## Calculated Poisson's ratio and minimum optical phonon frequency of crystals that contain silicon

The table below lists the Poisson's ratio and minimum optical phonon frequency of 18 crystals that contain silicon, as calculated with PBEsol in Quantum ESPRESSO.

| crystal | structure | Poisson's ratio | min. optical phonon at Γ (cm⁻¹) |
|---|---|---|---|
| TiSiSe | P4/nmm | 0.20 | 140.8 |
| ZnSiS3 | Cc | 0.22 | 76.3 |
| BaSiO3 | cubic perovskite | 0.22 | 67.7 |
| SiSe2 | I-42d | 0.23 | 64.8 |
| SiSn3C4 | P-43m | 0.23 | 139.1 |
| SnSiO4 | I-4 | 0.23 | 121.4 |
| TiNiSi | half-Heusler | 0.25 | 304.4 |
| Si5Sn | P3m1 | 0.26 | 64.7 |
| HfNiSi | half-Heusler | 0.26 | 244.0 |
| SiGe2SnO8 | P2/m | 0.27 | 143.7 |
| InSiP | R3m | 0.27 | 46.2 |
| SiSn | Pmma | 0.27 | 46.9 |
| SrSi2 | P4_132 | 0.29 | 61.5 |
| TcSi | P2_13 | 0.30 | 163.8 |
| CaSiO3 | R-3c | 0.30 | 120.7 |
| WSi2C3 | I-4m2 | 0.33 | 145.6 |
| CoRuSi2 | P4/mmm | 0.34 | 132.7 |
| Ag2SiF6 | Fm-3m | 0.41 | −92.4 |

Of all the entries, Ag2SiF6 shows the highest Poisson's ratio (0.41) and TiSiSe the lowest (0.20). The Poisson's ratio and the minimum optical phonon frequency show no evident connection across these crystals. The negative entries among the phonon frequencies represent imaginary modes, and a structure that has them is not stable in the form for which they were computed.